### Point defects in crystals that contain titanium: distance to the site's neighbours, change in volume per atom and density of states near the Fermi level

For 11 point defects in crystals that contain titanium, the distance to the site's neighbours, change in volume per atom and density of states near the Fermi level were calculated with PBE in GPAW 26.7.0 and collected in the table below.

| crystal | crystal structure | defect | mean distance to neighbours (Å) | change in volume (%) | DOS within 0.4 eV of the Fermi level (states/eV per atom) |
|---|---|---|---|---|---|
| Ti3AlC2 | P6_3/mmc | 25% B | 2.21 | 2.22 | 0.5 |
| Ti5C2N3 | C2/m | Pb-doped, cell of 30 atoms | 2.29 | 3.64 | 0.4 |
| Ti3Al2Mo3C4 | P3m1 | 11.1% Mn | 2.04 | -0.50 | 0.5 |
| TiAl4W | I-4m2 | Hf-doped, cell of 24 atoms | 2.86 | 1.64 | 0.6 |
| Zr2HfTiN4 | Cmmm | 25% C | 2.25 | 1.66 | 0.3 |
| Ti4Si7Ge | C2 | 14.3% Al | 2.72 | 2.03 | 0.5 |
| Hf3TiC4 | Cmmm | 16.7% Nb | 2.28 | -1.56 | 0.2 |
| Ti8C5 | R-3m | 20% P | 2.37 | 10.21 | 0.5 |
| HfTi2C3 | P-3m1 | 12.5% W | 2.18 | -0.20 | 0.2 |
| ZrTi2O | Cmmm | 25% W | 3.05 | -4.08 | 0.8 |
| TiO | P-62m | 16.7% Pb | 2.55 | 17.05 | 0.4 |

- The change in volume per atom ranged from -4.08 % for ZrTi2O with 25% W to 17.05 % for TiO with 16.7% Pb.
- In these data, the distance to the site's neighbours did not follow the change in volume per atom in any recognisable way.
- With a change in volume per atom of 1.64 %, Hf-doped TiAl4W was close to Zr2HfTiN4 with 25% C (1.66 %), but its distance to the site's neighbours of 2.86 Å differed clearly from the 2.25 Å of Zr2HfTiN4 with 25% C.